For 9 crystals of space group P4/mmm, the volume per atom and density listed here come from calculations with PW91, carried out in GPAW 26.7.0. One column stands apart: the mean atomic mass is read off the formula, not obtained from the calculations.

```
crystal  mean atomic mass (u)  volume per atom (Å³)  density (g/cm³)
TaWC2                   97.20                 10.84            14.89
HfTiC2                  62.59                 11.52             9.03
CuIr                   127.88                 13.49            15.74
Al2PtRh                 87.99                 14.22            10.27
TiAl6W                  49.20                 15.46             5.28
SrPbF4                  61.80                 17.22             5.96
ZrTaSi2                 82.09                 18.23             7.48
PbSnS2                  97.51                 25.94             6.24
CsKCl2                  60.73                 38.80             2.60
```

TaWC2 has the smallest volume per atom in the table (10.84 Å³), and CsKCl2 the largest (38.80 Å³). There is a general trend linking the two properties. Crystals whose density is higher mostly have a volume per atom that is smaller. ZrTaSi2 and TiAl6W go against the tendency: ZrTaSi2 has the higher density of the two (7.48 g/cm³ against 5.28 g/cm³), while its volume per atom is larger (18.23 Å³ against 15.46 Å³). Density is mean atomic mass divided by volume per atom, so a roomier crystal can still be the denser one if its atoms are heavy enough. That is what happens with ZrTaSi2: its atoms average 82.09 u, while those of TiAl6W average 49.20 u.